# Volume per atom and density for crystals of two elements

We calculated the volume per atom and density of 12 crystals of two elements. The method was MACE-MPA-0, and the program was MACE. The results are in the table. Unlike the other columns, the mean atomic mass was not computed. It was derived from the formula.

```
crystal   structure  volume per atom (Å³)  mean atomic mass (u)  density (g/cm³)
NiCu          P-3m1                  11.4                  61.1            8.931
NiCu3          Cmmm                  11.7                  62.3            8.848
Ni4Pt          R-3m                  12.2                  86.0           11.716
Mo2C          P-31m                  12.4                  68.0            9.071
CdF2           Pnma                  12.8                  50.1            6.524
Cu3Au         P-6m2                  14.0                  96.9           11.525
LiAu3    Cu3Au type                  16.9                 149.5           14.646
CeSi           Pnma                  23.0                  84.1            6.065
Sn3C            R3m                  23.9                  92.0            6.406
Ge9Sn          Imm2                  24.4                  77.2            5.253
La5Ge3     P6_3/mcm                  29.9                 114.1            6.329
Ca3Au          Pnma                  33.0                  79.3            3.995
```

The largest volume per atom belonged to Ca3Au. It came to 33.0 Å³. The smallest belonged to NiCu, at 11.4 Å³. We saw a tendency in the table. Where the volume per atom was larger, the density was mostly lower. Compare LiAu3 with NiCu3. The volume per atom of LiAu3 was 16.9 Å³, that of NiCu3 was 11.7 Å³. The density came to 14.646 g/cm³ and 8.848 g/cm³. So the density of LiAu3 was higher, against the tendency. The atoms of LiAu3 took up more room than those of NiCu3. Still, LiAu3 was denser. The reason was mass. The mean atomic mass was 149.5 u for LiAu3 and 62.3 u for NiCu3. Dividing mass by volume per atom put LiAu3 ahead. The mean volume per atom was 11.8 Å³ for the 3 crystals that contain nickel. It was 21.1 Å³ for all other crystals.